This table covers 9 crystals of space group P4/mmm that contain oxygen. It shows density, minimum direct gap and lattice parameter a. These were computed with PW91, using VASP. The mean atomic mass does not depend on the method. It follows from the formula.

```
crystal,density (g/cm³),mean atomic mass (u),minimum direct gap (eV),a (Å)
MgZnO2,5.1,30,2.7,3.04
Mg2ScNbO6,3.6,28,1.6,3.99
Sr2NbGaO6,5.5,43,1.4,4.01
Ca2ScNbO6,3.9,31,1.4,4.04
LaYSc2O6,5.2,41,2.6,4.04
Sr2ScNbO6,4.9,41,0.8,4.09
Ba2TiSnO6,6.4,54,2.0,4.12
Ba2ScNbO6,5.8,51,0.6,4.16
BaHf2PbO6,9.1,80,3.5,4.17
```

As a rule, a larger lattice parameter a comes with a higher mean atomic mass. The rule is not strict. The tendency does not hold for Ca2ScNbO6 and Sr2NbGaO6. The lattice parameter a is 4.04 Å for Ca2ScNbO6 and 4.01 Å for Sr2NbGaO6. The mean atomic mass is 31 u for Ca2ScNbO6 and 43 u for Sr2NbGaO6, so lower for Ca2ScNbO6. BaHf2PbO6 has the largest lattice parameter a, at 4.17 Å. MgZnO2 has the smallest, at 3.04 Å.